Table of band gap, effective hole mass and effective electron mass for crystals that contain zinc

Using CP2K, the band gap, effective hole mass and effective electron mass of 7 crystals that contain zinc were calculated with rev-vdW-DF2. The results are tabulated below. Before these calculations, the structures were relaxed with PBE.

```
crystal     structure  band gap (eV)  hole mass (mₑ)  electron mass (mₑ)
ZnGeN2         Pna2_1          1.696             0.4               0.167
Zn4Te3Se        P-43m          0.796             0.2               0.067
Y3ZnTlAs4       P-43m          0.934             0.8               0.682
Zn4TeSe3        P-43m          0.799             0.2               0.071
Y3ZnTlAs3P        R3m          0.923             0.8               0.698
ZnSiN2         Pna2_1          3.155             1.2               0.326
Y3ZnTlAsP3        R3m          0.920             0.8               0.718
```

Where the effective electron mass is larger, the effective hole mass is usually larger too. An exception is seen for Y3ZnTlAs3P and ZnSiN2: Y3ZnTlAs3P has the larger effective electron mass of the two (0.698 mₑ against 0.326 mₑ), yet its effective hole mass is smaller (0.8 mₑ against 1.2 mₑ). The effective electron mass is largest for Y3ZnTlAsP3 and smallest for Zn4Te3Se, with values of 0.718 mₑ and 0.067 mₑ respectively.